### Bulk modulus and shear modulus for a set of crystals of 5 elements

In UPET 0.3.1, we ran PET-OMAD-S calculations on 15 crystals of 5 elements. The table holds the resulting bulk modulus and shear modulus.

| crystal | bulk modulus (GPa) | shear modulus (GPa) |
|---|---|---|
| Cs2InAgBr3Cl3 (Cmmm) | 23 | 10.5 |
| In3AgSbAsSe2 (Pmm2) | 49 | 17.0 |
| Al2GaIn2Sb4As (C2) | 49 | 24.3 |
| Al6Ga4InBSb12 (Cm) | 52 | 26.8 |
| AlIn4SbAsP3 (P1) | 59 | 28.1 |
| Al2GaInSb2P2 (Cm) | 59 | 28.9 |
| Al2InBSb2As2 (Amm2) | 59 | 30.5 |
| Al7InSb3As2P3 (Pm) | 62 | 31.6 |
| TiNbAl4CuRu (P-4m2) | 134 | 32.2 |
| Al5GaInAs6P (Cm) | 67 | 34.8 |
| Sc2V2AlGaAs2 (P2_1) | 113 | 51.5 |
| Ti4PdPt3Si2Sn2 (Cmm2) | 151 | 61.9 |
| Hf4ZnAlGa5Ag (P-1) | 119 | 72.9 |
| TaNbWMoAs8 (Cm) | 139 | 80.0 |
| Ti2WMoCN (Imm2) | 209 | 91.4 |

The highest shear modulus in the table belongs to Ti2WMoCN and the lowest shear modulus to Cs2InAgBr3Cl3. In most cases, the crystals whose bulk modulus is higher are also those whose shear modulus is higher. Not every pair fits. Take TiNbAl4CuRu (bulk modulus 134 GPa, shear modulus 32.2 GPa) and Sc2V2AlGaAs2 (bulk modulus 113 GPa, shear modulus 51.5 GPa): TiNbAl4CuRu has the higher bulk modulus, yet its shear modulus is lower. Averaged over the 9 crystals that contain indium, the shear modulus comes to 25.8 GPa. The other crystals average 65.0 GPa.

Whether all of these crystals can be made is not something these calculations can show. Some exist only as computed structures.